The table below lists the band gap and effective electron mass of 13 crystals of space group R3m, calculated with revTPSS in VASP 6.6.1. All calculations used structures previously relaxed at the PBEsol level. No calculation was needed for the mean atomic mass, which followed from the formula.

| crystal | band gap (eV) | mean atomic mass (u) | electron mass (mₑ) |
|---|---|---|---|
| AlInTeC | 0.46 | 70.35 | 0.07 |
| HgPbTeSe | 0.35 | 153.59 | 0.08 |
| Cd5Se2S3 | 0.90 | 81.62 | 0.11 |
| Zn2Cd3Se2S3 | 1.32 | 72.21 | 0.12 |
| ZnCd3SeS3 | 1.27 | 72.22 | 0.13 |
| Al2AsP | 1.37 | 39.96 | 0.31 |
| BaMgSO | 2.64 | 52.42 | 0.31 |
| SrMgSO | 2.37 | 40.00 | 0.31 |
| CaMgSO | 2.22 | 28.11 | 0.34 |
| HgPb3Te3Se | 0.66 | 160.50 | 0.46 |
| BaSnPCl | 1.08 | 80.62 | 0.49 |
| LaInTeSe | 0.49 | 115.08 | 0.66 |
| Hf2Si3C5 | 1.05 | 50.13 | 0.69 |

As a rule, where the mean atomic mass was higher, the band gap was smaller. Against the tendency, Cd5Se2S3 shows a higher mean atomic mass than AlInTeC (81.62 u vs. 70.35 u), while its band gap is larger (0.90 eV vs. 0.46 eV). The mean band gap was 2.41 eV among the 3 crystals that contain magnesium and 0.90 eV among the rest. The upper end of the band gap range was 2.64 eV, for BaMgSO. The lower end was 0.35 eV, for HgPbTeSe.